The table below lists 10 tin-doped crystals with their substitution energy and distance to the site's neighbours. All values were calculated with SevenNet-l3i5+D3(BJ) in SevenNet 0.13.0.

```
crystal	crystal structure	defect	substitution energy (eV)	mean distance to neighbours (Å)
Sb2Se3	–	Sn-doped, sheet, cell of 35 atoms	-0.37	2.924
InSe	R3m	Sn-doped, cell of 28 atoms	0.27	2.713
GaInSe2	P6_3mc	Sn-doped, −1.5% biaxial strain in the (0001) plane, cell of 32 atoms	0.38	2.708
Ga3InS4	P3m1	Sn-doped, cell of 32 atoms	0.44	2.533
Ga4Te2SeS	P3m1	Sn-doped, cell of 32 atoms	0.48	2.760
ScGaIn2O6	R3	Sn-doped, cell of 40 atoms	0.52	2.148
Ta3N5	Cmcm	Sn-doped, cell of 48 atoms	3.90	2.169
SiO2	P1	Sn-doped, cell of 48 atoms	4.77	1.941
Zr3HfO8	Amm2	Sn-doped, cell of 24 atoms	5.34	2.022
LaLuY2O6	P3m1	Sn-doped, cell of 40 atoms	6.06	2.415
```

- In most cases, the crystal with the higher substitution energy has the smaller distance to the site's neighbours.
- An exception: Sn-doped Ga4Te2SeS has a substitution energy of 0.48 eV and Sn-doped GaInSe2 one of 0.38 eV, so the substitution energy of Sn-doped Ga4Te2SeS is higher. Even so, the distance to the site's neighbours of Sn-doped Ga4Te2SeS (2.760 Å) is larger than that of Sn-doped GaInSe2 (2.708 Å).
- Splitting the table helps here: the 4 crystals that contain selenium have an average distance to the site's neighbours of 2.776 Å, the other crystals one of 2.205 Å.